## Computed volume per atom, net spin moment per atom and density for crystals that contain titanium

For 15 crystals that contain titanium, the volume per atom, net spin moment per atom and density were calculated with PBE using VASP 6.6.1 and are given below. Unlike the other columns, the mean atomic mass comes directly from the formula, not from the calculations.

```
crystal,volume per atom (Å³),net moment per atom (μB),mean atomic mass (u),density (g/cm³)
TiCo4Mo (P-6m2),12.158,0.430,63.26,8.640
TiBiO3 (cubic perovskite),12.482,0.026,60.97,8.111
TiTaO4 (R-3m),10.143,0.166,48.80,7.990
HfTi2TaO8 (P-4m2),10.608,0.080,48.60,7.607
TiGaCoNi (P4mm),12.882,0.218,58.80,7.580
Ti2MnRu (P4/mmm),13.939,0.111,62.94,7.497
ZrHfTi2Cr2N6 (C2),10.251,0.353,46.12,7.471
Ti2FeNiSn2 (P-4m2),17.925,0.269,74.62,6.912
Ti2TaNbO8 (C2/m),11.409,0.120,41.47,6.035
TiVCrN3 (P3m1),9.059,0.405,32.14,5.891
TiCoSi (Pnma),13.023,0.000,44.96,5.733
Ba3Ti3O8 (C2/m),14.386,0.136,48.83,5.636
TiRuO4 (Cmmm),10.808,0.224,35.49,5.452
Ti3VO8 (Cm),12.096,0.083,26.88,3.690
MgTiCl3 (Cmcm),21.882,0.591,35.70,2.709
```

A higher density mostly goes with a higher mean atomic mass. TiTaO4 departs from this trend: its density of 7.990 g/cm³ exceeds the 6.912 g/cm³ of Ti2FeNiSn2, yet its mean atomic mass of 48.80 u is lower than the 74.62 u of Ti2FeNiSn2. Density is mean atomic mass divided by volume per atom. For Ti2FeNiSn2, the volume per atom of 17.925 Å³, against 10.143 Å³ for TiTaO4, more than offsets its heavier atoms, making it the less dense crystal. TiCo4Mo has the highest density in the table at 8.640 g/cm³, while MgTiCl3 has the lowest at 2.709 g/cm³.